**Transverse speed of sound, estimated Vickers hardness and minimum optical phonon frequency across crystals that contain antimony**

The table below lists the transverse speed of sound, estimated Vickers hardness and minimum optical phonon frequency of 20 crystals that contain antimony, calculated with PET-OMat-S in UPET.

| crystal | transverse speed of sound (km/s) | estimated Vickers hardness (GPa) | min. optical phonon at Γ (cm⁻¹) |
|---|---|---|---|
| In5Sb4As (R3m) | 1.80 | 3 | 20.32 |
| In6Sb5N (P-4m2) | 1.81 | 3 | 24.94 |
| GaIn2Sb3 (P3m1) | 1.87 | 3 | 24.95 |
| AlIn2Sb3 (I-4m2) | 2.01 | 3 | 38.70 |
| AlIn5Sb3As3 (P3m1) | 1.99 | 3 | 23.14 |
| AlBSbP (Pmm2) | 2.35 | 3 | 123.52 |
| In5SbAs3P (R3m) | 2.12 | 4 | 26.97 |
| AlGa2InSb4 (Amm2) | 2.19 | 4 | 31.35 |
| In4SbAs2P (Pmm2) | 2.18 | 4 | 41.73 |
| GaIn2SbAs2 (Cm) | 2.19 | 4 | 46.25 |
| Al2In4Sb3P3 (P3m1) | 2.40 | 4 | 27.32 |
| Al4GaSb5 (R3m) | 2.55 | 4 | 34.81 |
| GaAlSb2 (R3m) | 2.49 | 4 | 47.78 |
| AlGa4Sb5 (Imm2) | 2.42 | 4 | 48.22 |
| AlGa2Sb3 (I-4m2) | 2.47 | 5 | 56.99 |
| AlGa2SbAs2 (I-4m2) | 2.68 | 5 | 59.67 |
| Al3BSbP3 (P3m1) | 3.33 | 5 | 57.82 |
| Ga5SbAs4 (R3m) | 2.64 | 5 | 38.10 |
| Al2Ga3SbAs4 (R3m) | 2.83 | 6 | 39.53 |
| B4SbAsP2 (R3m) | 4.98 | 17 | 94.37 |

The table suggests that the transverse speed of sound generally follows the estimated Vickers hardness: crystals whose estimated Vickers hardness is higher mostly have a transverse speed of sound that is higher too. In5SbAs3P is one case that doesn't fit. Its estimated Vickers hardness of 4 GPa is higher than the 3 GPa of AlBSbP. Its transverse speed of sound of 2.12 km/s is lower than the 2.35 km/s of AlBSbP. The crystals AlGa2Sb3 and Al4GaSb5 also go against the tendency. With 5 GPa against 4 GPa, AlGa2Sb3 has the higher estimated Vickers hardness of the two, but its transverse speed of sound (2.47 km/s) is lower than the 2.55 km/s of Al4GaSb5.